### Crystals that contain oxygen: effective electron mass and band gap

For this report I calculated the effective electron mass and band gap of 10 crystals that contain oxygen, using PBEsol in FLEUR, and the results are gathered in the table below. All structures had first been relaxed with PBE, and these relaxed structures were then used for the calculations.

| crystal | structure | electron mass (mₑ) | band gap (eV) |
|---|---|---|---|
| Bi2SeO2 | I4/mmm | 0.153 | 0.3 |
| AlIn3O6 | Cm | 0.168 | 0.9 |
| AlInCdO4 | R3m | 0.201 | 0.9 |
| PbZrO3 | cubic perovskite | 0.270 | 2.2 |
| MgPbO3 | R3c | 0.271 | 0.9 |
| ScTaGe2O6 | Fm-3m | 0.280 | 1.6 |
| TiSnPb2O6 | Fm-3m | 0.293 | 2.5 |
| K2TaNbO6 | P4mm | 0.411 | 1.5 |
| Y2AlGaO6 | R-3 | 0.527 | 4.6 |
| PbTiO3 | R3m | 1.313 | 2.4 |

Broadly speaking, the effective electron mass and the band gap rise together, though there are some exceptions. K2TaNbO6 and PbZrO3 are a case where the tendency fails, since K2TaNbO6 has the larger effective electron mass (0.411 mₑ compared with 0.270 mₑ) but a band gap that is smaller (1.5 eV compared with 2.2 eV). The band gap is largest for Y2AlGaO6, at 4.6 eV, and smallest for Bi2SeO2, at 0.3 eV.